Each of the 6 chromium-doped crystals in the table has its maximum atomic spin moment, distance to the site's neighbours, change in volume per atom and maximum gap near the Fermi level from a calculation with r2SCAN+rVV10, run in the unnamed plane-wave code.

| crystal | crystal structure | defect | max. spin moment of an atom (μB) | mean distance to neighbours (Å) | change in volume (%) | max. gap near the Fermi level (eV) |
|---|---|---|---|---|---|---|
| GaN | zinc blende | Cr-doped, cell of 54 atoms | 2.420 | 1.948 | 0.205 | 1.43 |
| MnSnO3 | R-3 | Cr-doped, cell of 40 atoms | 4.142 | 2.002 | −2.367 | 1.07 |
| Cs2SnCl6 | Fm-3m | Cr-doped, cell of 36 atoms | 2.094 | 2.304 | −1.548 | 2.79 |
| ZnTe | zinc blende | Cr-doped, cell of 32 atoms | 3.823 | 2.688 | 0.486 | 1.25 |
| CuInS2 | I-42d | Cr-doped, cell of 40 atoms | 3.835 | 2.424 | 1.094 | 0.37 |
| ZnS | P6_3mc | Cr-doped, cell of 36 atoms | 3.450 | 2.374 | 0.476 | 1.19 |

- Of all entries, Cr-doped MnSnO3 shows the largest maximum atomic spin moment and Cr-doped Cs2SnCl6 the smallest maximum atomic spin moment.
- There is a tendency for the maximum atomic spin moment to be smaller in crystals whose maximum gap near the Fermi level is larger.
- Cr-doped MnSnO3 and Cr-doped CuInS2 go against the tendency. With 1.07 eV against 0.37 eV, the maximum gap near the Fermi level of Cr-doped MnSnO3 is larger, while its maximum atomic spin moment, 4.142 μB, is larger than that of Cr-doped CuInS2, 3.835 μB.